## Calculated shear modulus, Poisson's ratio, formation energy and Debye temperature of crystals of space group Pmc2_1

The table lists the shear modulus, Poisson's ratio, formation energy and Debye temperature of 11 crystals of space group Pmc2_1. All values were calculated with MACE-MPA-0 in MACE.

```
crystal     shear modulus (GPa)  Poisson's ratio  formation energy (eV/atom)  elastic Debye temperature (K)
SrSc2HfO6                 71.02            0.303                       -3.49                          492.5
SrSc2ZrO6                 69.81            0.306                       -3.45                          544.9
ZrNbO4                    59.24            0.316                       -2.99                          466.1
ScTaGa2Pt2                56.98            0.347                       -0.76                          279.0
TiTaSi2                   94.53            0.259                       -0.62                          464.4
ScTaGa2Pd2                43.94            0.354                       -0.59                          280.5
ScTaGa2Ni2                46.83            0.346                       -0.48                          311.2
YTaGe2                    62.76            0.293                       -0.41                          328.2
Ni2SiGe                   66.93            0.303                       -0.39                          437.9
ZrHfSiC                   81.85            0.277                       -0.39                          412.8
ScTaGa2Ag2                39.23            0.350                       -0.17                          267.1
```

The highest shear modulus in the table belongs to TiTaSi2, with 94.53 GPa. The lowest belongs to ScTaGa2Ag2, with 39.23 GPa. Crystals with a higher Poisson's ratio mostly have a lower shear modulus.

SrSc2ZrO6 does not fit this pattern when set beside YTaGe2. Its Poisson's ratio is higher, 0.306 against 0.293. Its shear modulus is higher, 69.81 GPa against 62.76 GPa. The mean shear modulus is 46.74 GPa for the 4 crystals that contain gallium. For the rest it is 72.31 GPa. These calculations do not show whether every crystal here can be made. Some of them exist only on paper.